**Volume per atom and density in crystals of space group P-31c**

For this comparison I took 11 crystals of space group P-31c and calculated their volume per atom and density with MACE-MPA-0, using MACE. Unlike the other values, the mean atomic mass comes straight from the chemical formula.

```
crystal    volume per atom (Å³)  density (g/cm³)  mean atomic mass (u)
CaLiAlF6                  12.16            2.852                 20.89
CaLiVF6                   13.19            2.965                 23.55
Li2MnF6                   11.09            3.043                 20.31
LiGaNiCl6                 19.77            3.248                 38.67
CaLiInF6                  13.98            3.641                 30.65
LiGaPtCl6                 21.17            4.221                 53.83
LaCrTeO6                  13.71            5.577                 46.06
PbSbAsO6                  14.29            6.455                 55.54
Sn6O                      23.88            7.235                104.04
Ag5HgSbO6                 15.19            8.052                 73.67
Pb6O                      27.78           10.753                179.89
```

The largest volume per atom in the table belongs to Pb6O, at 27.78 Å³, and the smallest to Li2MnF6, at 11.09 Å³. Crystals with a larger volume per atom mostly turn out to have a higher mean atomic mass as well. The rule does not hold for LiGaNiCl6 compared with PbSbAsO6. Its volume per atom is larger (19.77 Å³ versus 14.29 Å³), but its mean atomic mass is lower (38.67 u versus 55.54 u). The 4 crystals that contain fluorine average 12.61 Å³ in volume per atom. The remaining ones average 19.40 Å³.